## Crystals of four elements, with volume per atom and Young's modulus

The table lists volume per atom and Young's modulus for 19 crystals of four elements. All values were calculated with MACE-MPA-0 in MACE 0.3.16. Whether each of these crystals can be made is not shown by such calculations, and some are known only on paper.

| crystal | structure | volume per atom (Å³) | Young's modulus (GPa) |
|---|---|---|---|
| KTl2Bi3S6 | C2/m | 28.0 | 50 |
| Mg2Zn2SeS3 | P3m1 | 22.7 | 63 |
| MnGaFeBi | Pmn2_1 | 17.4 | 64 |
| CoPtRuSi6 | Cmcm | 14.8 | 66 |
| In2Ag3BiO6 | C2/m | 16.5 | 73 |
| Ta4AlTe4Se4 | F-43m | 25.8 | 73 |
| Al6Sb2As3P | Cm | 24.7 | 83 |
| Mn3Co3Sb2As | P-62m | 14.7 | 116 |
| Zr2Ti2SiGe | P4mm | 18.1 | 138 |
| SrCa2Ni3O6 | Cmmm | 12.6 | 139 |
| Y2TaNbO8 | Pnc2 | 13.2 | 140 |
| ScAlCu2O4 | P2/m | 11.7 | 154 |
| HfTiTa2O8 | I4/mmm | 10.4 | 203 |
| TaAlCo5Ru | Pmm2 | 12.3 | 203 |
| Zr4CoNi3Si4 | Pm | 15.1 | 213 |
| Ti4Cr4CN7 | Amm2 | 8.9 | 226 |
| MnFe2Ni2Pt3 | Pmmm | 13.5 | 231 |
| Ta2NbCo12Mo | Imm2 | 12.1 | 263 |
| HfTi3C2N2 | Pmmm | 10.5 | 485 |

A higher Young's modulus mostly goes with a smaller volume per atom here. Against this trend, the volume per atom of Zr4CoNi3Si4 (15.1 Å³) is larger than that of SrCa2Ni3O6 (12.6 Å³), even though the Young's modulus of Zr4CoNi3Si4 (213 GPa) is higher than that of SrCa2Ni3O6 (139 GPa). Of all entries, KTl2Bi3S6 has the largest volume per atom (28.0 Å³) and Ti4Cr4CN7 the smallest (8.9 Å³).